Results on layer spacing, mean nearest-neighbour distance, energy above the bulk and density of states near the Fermi level for sheets that contain titanium

Listed below are the layer spacing, mean nearest-neighbour distance, energy above the bulk and density of states near the Fermi level of 8 sheets that contain titanium. All values are calculated, with PBE+D3(BJ) as the method and VASP as the program.

| crystal | form | layer spacing (Å) | mean nearest-neighbour distance (Å) | energy above the bulk (J/m²) | DOS within 0.2 eV of the Fermi level (states/eV per atom) |
|---|---|---|---|---|---|
| TiPdMoS6 | 2 layers | 5.62 | 2.38 | 0.6 | 0.2 |
| TiSnSeS3 | 2 layers | 5.80 | 2.49 | 0.4 | 0.2 |
| TiSnSe4 | 3 layers | 5.97 | 2.59 | 0.4 | 0.3 |
| TiPS3 | 2 layers | 6.13 | 2.14 | 0.4 | 0.5 |
| TiVTe4 | 2 layers | 6.45 | 2.71 | 0.7 | 0.6 |
| ZrTiBr2 | 2 layers | 9.32 | 2.69 | 0.4 | 0.6 |
| Ti5AlI2 | 2 layers | 11.06 | 2.79 | 0.4 | 1.0 |
| TiVMo2Te8 | 2 layers | 13.02 | 2.71 | 0.7 | 0.5 |

A larger layer spacing is, for the most part, accompanied by a larger mean nearest-neighbour distance. The comparison of TiPS3 with TiSnSeS3 runs against this tendency. Although the layer spacing of TiPS3 is larger, at 6.13 Å compared with 5.80 Å, its mean nearest-neighbour distance of 2.14 Å is smaller than the 2.49 Å of TiSnSeS3. The largest mean nearest-neighbour distance in the table belongs to Ti5AlI2 (2.79 Å), the smallest to TiPS3 (2.14 Å).